Computed mean nearest-neighbour distance and density of states near the Fermi level for crystals that contain copper

The table lists the mean nearest-neighbour distance and density of states near the Fermi level of 11 crystals that contain copper, which we calculate with HISS in the unnamed plane-wave code.

```json
[
  {"crystal": "Y3Zn2Cu", "structure": "P4/mmm", "mean nearest-neighbour distance (Å)": 3.064, "DOS within 0.2 eV of the Fermi level (states/eV per atom)": 0.589},
  {"crystal": "In2Cu", "structure": "I4/mcm", "mean nearest-neighbour distance (Å)": 2.771, "DOS within 0.2 eV of the Fermi level (states/eV per atom)": 0.259},
  {"crystal": "CuPt8", "structure": "I4/mmm", "mean nearest-neighbour distance (Å)": 2.698, "DOS within 0.2 eV of the Fermi level (states/eV per atom)": 0.594},
  {"crystal": "NiCuPd4Sn2", "structure": "Pmmm", "mean nearest-neighbour distance (Å)": 2.691, "DOS within 0.2 eV of the Fermi level (states/eV per atom)": 0.293},
  {"crystal": "NiCuAg2Sn4", "structure": "C2/m", "mean nearest-neighbour distance (Å)": 2.613, "DOS within 0.2 eV of the Fermi level (states/eV per atom)": 0.273},
  {"crystal": "NiCuAu2Sn4", "structure": "C2/m", "mean nearest-neighbour distance (Å)": 2.606, "DOS within 0.2 eV of the Fermi level (states/eV per atom)": 0.257},
  {"crystal": "TiCu", "structure": "P4/nmm", "mean nearest-neighbour distance (Å)": 2.585, "DOS within 0.2 eV of the Fermi level (states/eV per atom)": 0.421},
  {"crystal": "Al2Cu", "structure": "P2_1/m", "mean nearest-neighbour distance (Å)": 2.582, "DOS within 0.2 eV of the Fermi level (states/eV per atom)": 0.226},
  {"crystal": "Cu2Ir", "structure": "CdI2 type", "mean nearest-neighbour distance (Å)": 2.576, "DOS within 0.2 eV of the Fermi level (states/eV per atom)": 0.500},
  {"crystal": "Cu2Ru", "structure": "CdI2 type", "mean nearest-neighbour distance (Å)": 2.575, "DOS within 0.2 eV of the Fermi level (states/eV per atom)": 0.439},
  {"crystal": "Co2NiCuSn4", "structure": "C2/m", "mean nearest-neighbour distance (Å)": 2.539, "DOS within 0.2 eV of the Fermi level (states/eV per atom)": 0.351}
]
```

Knowing the density of states near the Fermi level of a crystal here says little about its mean nearest-neighbour distance. CuPt8 has the highest density of states near the Fermi level in the table (0.594 states/eV per atom), and Al2Cu has the lowest density of states near the Fermi level (0.226 states/eV per atom).